Point defects in crystals that contain oxygen: maximum atomic spin moment and gap between filled and empty levels

Here are 15 point defects in crystals that contain oxygen with their maximum atomic spin moment and gap between filled and empty levels. Every value comes from a DD-r2SCANH calculation in the unnamed plane-wave code. Structure relaxation was done first, with r2SCAN, and the values here build on those structures.

```
crystal     crystal structure                        defect  max. spin moment of an atom (μB)  gap between filled and empty levels (eV)
SrMoO4                 I4_1/a     K-doped, cell of 48 atoms                              0.13                                     0.000
HfO2                   Pca2_1                       6.25% Y                              0.13                                     0.000
MgO2                     Pa-3    Sc-doped, cell of 48 atoms                              0.16                                     0.000
Ta2O5                    Cmmm                        25% Sn                              0.23                                     0.143
Ag3SeNO3                  R3c    Br-doped, cell of 32 atoms                              0.28                                     0.000
GaAgO2                 Pna2_1    Cd-doped, cell of 32 atoms                              0.30                                     0.506
Al2O3                    Pbcn    Zn-doped, cell of 40 atoms                              0.37                                     2.013
SnO2                   rutile                       6.25% P                              0.54                                     2.528
GeO2                     Pbcn    Nb-doped, cell of 24 atoms                              0.56                                     1.801
Ge2N2O                 Cmc2_1    In-doped, cell of 40 atoms                              0.66                                     1.840
KZn2BBr2O3                R32   B vacancy, cell of 35 atoms                              0.92                                     2.697
Ca2SnO4                  Pbam     C-doped, cell of 56 atoms                              1.25                                     3.940
InGaZnO4                  R3m     V-doped, cell of 28 atoms                              1.72                                     3.570
CaFeSeO                  Pnma  Ca vacancy, cell of 31 atoms                              3.67                                     0.690
BiFeO3                    R3c    Ta-doped, cell of 30 atoms                              4.00                                     0.159
```

On the whole, the crystals with a larger gap between filled and empty levels are also the ones with a larger maximum atomic spin moment. Compare SnO2 with 6.25% P and Ta-doped BiFeO3. The gap between filled and empty levels of SnO2 with 6.25% P is larger (2.528 eV against 0.159 eV), but its maximum atomic spin moment is smaller (0.54 μB against 4.00 μB).